**Point defects in crystals that contain carbon compared by substitution energy, change in volume per atom and distance to the site's neighbours**

This brief covers 9 point defects in crystals that contain carbon. For each, it gives substitution energy, change in volume per atom and distance to the site's neighbours. The values come from SevenNet-0 calculations run in SevenNet.

| crystal | crystal structure | defect | substitution energy (eV) | change in volume (%) | mean distance to neighbours (Å) |
|---|---|---|---|---|---|
| Al4SeC2S | I-4 | Cl-doped, cell of 64 atoms | -0.83 | -0.38 | 2.56 |
| Hf3Ti3C2N4 | Cm | Pb-doped, cell of 36 atoms | 6.61 | 2.98 | 2.44 |
| Zr6CN3 | R3 | O-doped, cell of 40 atoms | -1.55 | -0.20 | 2.35 |
| Ti4CN3 | R-3m | Cl-doped, cell of 32 atoms | 0.40 | 2.05 | 2.32 |
| Zr2Hf2C3N | R-3m | Mo-doped, cell of 32 atoms | 2.94 | -0.89 | 2.30 |
| TiNbCN | R3m | Zr-doped, cell of 28 atoms | 0.34 | 2.04 | 2.24 |
| ZrTi2CN2 | I4/mmm | V-doped, cell of 30 atoms | 1.66 | -0.37 | 2.20 |
| Ti3Al2Mo3C4 | P3m1 | W-doped, cell of 48 atoms | 0.07 | -0.07 | 2.09 |
| VSi3C4 | P3m1 | B-doped, cell of 32 atoms | 1.45 | 1.63 | 2.00 |

The highest substitution energy belongs to Pb-doped Hf3Ti3C2N4, at 6.61 eV. The lowest belongs to O-doped Zr6CN3, at -1.55 eV. Knowing the substitution energy of a crystal here says little about its change in volume per atom. The defect energies are for neutral defects. Atoms are exchanged with the pure elements.